# Zinc-doped crystals: distance to the site's neighbours and maximum atomic spin moment

For this part of the report, 8 zinc-doped crystals were calculated with PBEsol in VASP 6.6.1, and their distance to the site's neighbours and maximum atomic spin moment are given in the table.

```json
[
  {"crystal": "MnCoTe", "crystal structure": "half-Heusler", "defect": "Zn-doped, cell of 24 atoms", "mean distance to neighbours (Å)": 2.65, "max. spin moment of an atom (μB)": 3.630},
  {"crystal": "MgCr2O4", "crystal structure": "I4_1/amd", "defect": "Zn-doped, cell of 28 atoms", "mean distance to neighbours (Å)": 1.95, "max. spin moment of an atom (μB)": 2.703},
  {"crystal": "Co5O8", "crystal structure": "F-43m", "defect": "Zn-doped, cell of 26 atoms", "mean distance to neighbours (Å)": 1.93, "max. spin moment of an atom (μB)": 2.527},
  {"crystal": "Ti2VPt", "crystal structure": "Heusler", "defect": "Zn-doped, cell of 32 atoms", "mean distance to neighbours (Å)": 2.65, "max. spin moment of an atom (μB)": 1.219},
  {"crystal": "Al2CoNi", "crystal structure": "P4/mmm", "defect": "Zn-doped, cell of 32 atoms", "mean distance to neighbours (Å)": 2.53, "max. spin moment of an atom (μB)": 0.478},
  {"crystal": "Ba2TaAlO6", "crystal structure": "P4/mmm", "defect": "Zn-doped, cell of 40 atoms", "mean distance to neighbours (Å)": 2.16, "max. spin moment of an atom (μB)": 0.133},
  {"crystal": "AlGaCu2O4", "crystal structure": "P-3m1", "defect": "Zn-doped, −1.2% biaxial strain in the (0001) plane, cell of 32 atoms", "mean distance to neighbours (Å)": 2.03, "max. spin moment of an atom (μB)": 0.096},
  {"crystal": "Al3InO6", "crystal structure": "R3", "defect": "Zn-doped, cell of 40 atoms", "mean distance to neighbours (Å)": 2.12, "max. spin moment of an atom (μB)": 0.079}
]
```

Across the table, the distance to the site's neighbours did not follow the maximum atomic spin moment in any clear way. For the 5 crystals that contain oxygen, the mean distance to the site's neighbours came to 2.04 Å, compared with 2.61 Å for all the others.